This table holds calculated formation energy and band gap for 7 crystals of space group Amm2. The method was PBEsol, and the program ABINIT 10.8.3.

```json
[
  {"crystal": "BaCaTi2O6", "formation energy (eV/atom)": -3.2117, "band gap (eV)": 2.1},
  {"crystal": "BaZr2SnO6", "formation energy (eV/atom)": -2.9207, "band gap (eV)": 3.1},
  {"crystal": "Ti3Mo3Si4", "formation energy (eV/atom)": -0.6431, "band gap (eV)": 0.0},
  {"crystal": "Si15Sn", "formation energy (eV/atom)": 0.0398, "band gap (eV)": 0.2},
  {"crystal": "Si15C", "formation energy (eV/atom)": 0.0931, "band gap (eV)": 0.0},
  {"crystal": "Hf2Si2Ge3C", "formation energy (eV/atom)": 0.1986, "band gap (eV)": 0.0},
  {"crystal": "Nb2Si2Ge3C", "formation energy (eV/atom)": 0.4639, "band gap (eV)": 0.0}
]
```

Among these crystals the formation energy is highest for Nb2Si2Ge3C (0.4639 eV/atom) and lowest for BaCaTi2O6 (−3.2117 eV/atom). The data indicate that a lower formation energy is usually found alongside a larger band gap. An exception is found in BaZr2SnO6 and BaCaTi2O6: the band gap of BaZr2SnO6 is larger (3.1 eV against 2.1 eV), but its formation energy of −2.9207 eV/atom is higher than the −3.2117 eV/atom of BaCaTi2O6. Of the crystals listed, 3 contain carbon. Their mean formation energy is 0.2519 eV/atom, while that of the others is −1.6839 eV/atom. Calculations of this kind do not show whether all of these crystals can be made, and some of them exist only on paper.